Crystals of four elements: calculated formation energy and volume per atom

The following table gives the formation energy and volume per atom of 7 crystals of four elements, as calculated with PET-MAD-S 1.6 in UPET. Values of the mean atomic mass were taken from the chemical formula and did not come from the calculations.

| crystal | formation energy (eV/atom) | mean atomic mass (u) | volume per atom (Å³) |
|---|---|---|---|
| ZrTaW2Si8 (C222) | −0.30 | 72.04 | 14.218 |
| ZrHfTi2Ge4 (Pmm2) | −0.48 | 82.00 | 17.301 |
| Zn2InCd3Pt2 (I4mm) | −0.20 | 121.62 | 17.618 |
| LuTiNbAl (Pmm2) | −0.04 | 85.68 | 19.430 |
| Na2CaIN (P4/mmm) | −0.81 | 45.39 | 22.552 |
| Cs2AgPCl6 (Fm-3m) | −1.35 | 61.74 | 27.307 |
| InPbBiTe4 (I-4m2) | −0.26 | 148.77 | 35.614 |

- The formation energy ranged from −1.35 eV/atom for Cs2AgPCl6 to −0.04 eV/atom for LuTiNbAl.
- Crystals with a higher mean atomic mass generally also had a higher formation energy.
- An exception to this tendency was InPbBiTe4: its mean atomic mass was higher than that of LuTiNbAl (148.77 u against 85.68 u), yet its formation energy was lower (−0.26 eV/atom against −0.04 eV/atom).